Table of minimum direct gap and effective electron mass for crystals of four elements

I calculated the minimum direct gap and effective electron mass of 8 crystals of four elements with PBE, using CP2K 2026.2, and collect the results in the table below. I took the crystal structures from earlier relaxations performed with PBEsol. Unlike the other columns, the mean atomic mass is not a result of the calculations but is fixed by the formula.

| crystal | structure | mean atomic mass (u) | minimum direct gap (eV) | electron mass (mₑ) |
|---|---|---|---|---|
| SrHfTa2O8 | Cm | 63.00 | 3.61 | 1.054 |
| KHf2BiO6 | Pmm2 | 70.11 | 3.34 | 1.383 |
| ScAl4InN6 | Cm | 29.31 | 2.71 | 0.297 |
| Ba3ZrTi2O9 | P4/mmm | 49.53 | 1.97 | 0.627 |
| Sr3Nb4Pb3S16 | C2/m | 68.04 | 1.67 | 0.916 |
| MgCdSn2O6 | Pmn2_1 | 47.01 | 1.54 | 0.205 |
| NbInSn2O6 | P4/mmm | 54.11 | 1.35 | 0.433 |
| AlGa4InP6 | R3 | 50.54 | 1.31 | 0.148 |

The calculated minimum direct gap is smallest for AlGa4InP6, with 1.31 eV, and largest for SrHfTa2O8, with 3.61 eV. As a rule, though not without exception, a crystal with a larger effective electron mass also has a larger minimum direct gap here. This does not hold for Sr3Nb4Pb3S16 and ScAl4InN6. Although Sr3Nb4Pb3S16 has the larger effective electron mass (0.916 mₑ against 0.297 mₑ), its minimum direct gap (1.67 eV) is smaller than that of ScAl4InN6 (2.71 eV).